## The estimated Vickers hardness and Debye temperature of crystals of space group R3m

Here are 10 crystals of space group R3m with their estimated Vickers hardness and Debye temperature. None of these numbers were measured. They come from PET-OMAD-S calculations run in UPET. Keep in mind that a calculated crystal is not always a real one. These results do not show whether each can be made, and some exist only on paper.

| crystal | estimated Vickers hardness (GPa) | elastic Debye temperature (K) |
|---|---|---|
| B5As2P3 | 18 | 778 |
| B5SbAsP3 | 16 | 684 |
| Al5SbAs2P2 | 5 | 369 |
| Al2In3P4N | 5 | 348 |
| GaAlAs2 | 6 | 334 |
| Ga7SbAs5P | 5 | 305 |
| Al3GaSb2As2 | 5 | 296 |
| In5SbAs2P2 | 4 | 234 |
| Al2In2Sb3As | 3 | 227 |
| AlIn6Sb7 | 3 | 202 |

On average, the estimated Vickers hardness is 4 GPa for the 6 crystals that contain aluminium, and 11 GPa for the others. The estimated Vickers hardness and the Debye temperature tend to rise together. Where the estimated Vickers hardness is higher, the Debye temperature is usually higher too. The tendency does not hold for GaAlAs2 and Al5SbAs2P2. With 6 GPa against 5 GPa, GaAlAs2 has the higher estimated Vickers hardness, but with 334 K against 369 K, its Debye temperature is lower.